Using VASP with HSE06, we calculated the maximum atomic spin moment and gap between filled and empty levels of 12 point defects in crystals that contain indium. Here are the numbers. Before these calculations, all structures were relaxed with r2SCAN.

| crystal | crystal structure | defect | max. spin moment of an atom (μB) | gap between filled and empty levels (eV) |
|---|---|---|---|---|
| LiInTe2 | I-42d | Li vacancy, cell of 31 atoms | 0.119 | 0.000 |
| GaInO3 | P6_3/mmc | Ni-doped, cell of 40 atoms | 0.913 | 1.653 |
| In2Si2O7 | C2/m | 25% Nb | 0.744 | 0.250 |
| InN | wurtzite | Fe-doped, cell of 36 atoms | 4.031 | 0.722 |
| In2O3 | R-3c | 6.25% Li | 0.226 | 0.211 |
| InAlN2 | P3m1 | N interstitial, cell of 37 atoms | 0.415 | 1.247 |
| Al2In2Sb3As | Pmm2 | 25% Ti | 0.940 | 0.712 |
| Al2GaIn3N6 | Cm | In vacancy (site 3 of 3), cell of 23 atoms | 0.568 | 1.121 |
| In2S3 | R-3c | Fe-doped, cell of 40 atoms | 3.951 | 1.573 |
| InP | zinc blende | Ta-doped, cell of 32 atoms | 1.126 | 0.629 |
| Al5In2As4P3 | R3m | Sn-doped, cell of 42 atoms | 0.225 | 0.233 |
| InGeSbTe4 | – | Cd-doped, sheet, cell of 28 atoms | 0.056 | 0.000 |

Of all the crystals listed, Fe-doped InN has the largest maximum atomic spin moment at 4.031 μB, while Cd-doped InGeSbTe4 has the smallest at 0.056 μB. On the whole, the maximum atomic spin moment goes up with the gap between filled and empty levels: where the gap between filled and empty levels is larger, the maximum atomic spin moment is mostly larger too. One exception is Ni-doped GaInO3 compared with Fe-doped InN: Ni-doped GaInO3 has the larger gap between filled and empty levels of the two (1.653 eV against 0.722 eV), yet its maximum atomic spin moment is smaller (0.913 μB against 4.031 μB). The N interstitial in InAlN2 is another exception: its gap between filled and empty levels is larger than that of Ta-doped InP (1.247 eV against 0.629 eV), yet its maximum atomic spin moment is smaller (0.415 μB against 1.126 μB). A good pair to compare is Fe-doped InN and Al2In2Sb3As with 25% Ti. Their gaps between filled and empty levels are close, at 0.722 eV and 0.712 eV, while their maximum atomic spin moments are well apart, at 4.031 μB and 0.940 μB.